The table lists elastic constant C13, mean nearest-neighbour distance, Poisson's ratio and elastic constant C12 for 8 crystals of space group P4/mmm. All values were calculated with MACE-MPA-0 in MACE 0.3.16.

| crystal | C13 (GPa) | mean nearest-neighbour distance (Å) | Poisson's ratio | C12 (GPa) |
|---|---|---|---|---|
| K2TaBiO6 | 29.4 | 2.21 | 0.209 | 42 |
| CdHgS2 | 52.5 | 2.77 | 0.340 | 51 |
| Rb2TaNbO6 | 81.2 | 2.21 | 0.227 | 82 |
| Ba2Sn3PbO9 | 80.5 | 2.25 | 0.252 | 82 |
| Nb2CoRu | 179.1 | 2.71 | 0.398 | 158 |
| Ta4WMo5 | 185.1 | 2.78 | 0.354 | 184 |
| TiCo2Ir | 166.3 | 2.62 | 0.292 | 193 |
| HfTi2NbN4 | 124.2 | 2.14 | 0.292 | 233 |

A higher Poisson's ratio tends to go with a larger mean nearest-neighbour distance. This is a tendency, not a strict rule. Compare HfTi2NbN4 with K2TaBiO6. The Poisson's ratio is 0.292 for HfTi2NbN4 and 0.209 for K2TaBiO6. The mean nearest-neighbour distance is 2.14 Å for HfTi2NbN4 and 2.21 Å for K2TaBiO6, so HfTi2NbN4 has the smaller mean nearest-neighbour distance despite its higher Poisson's ratio.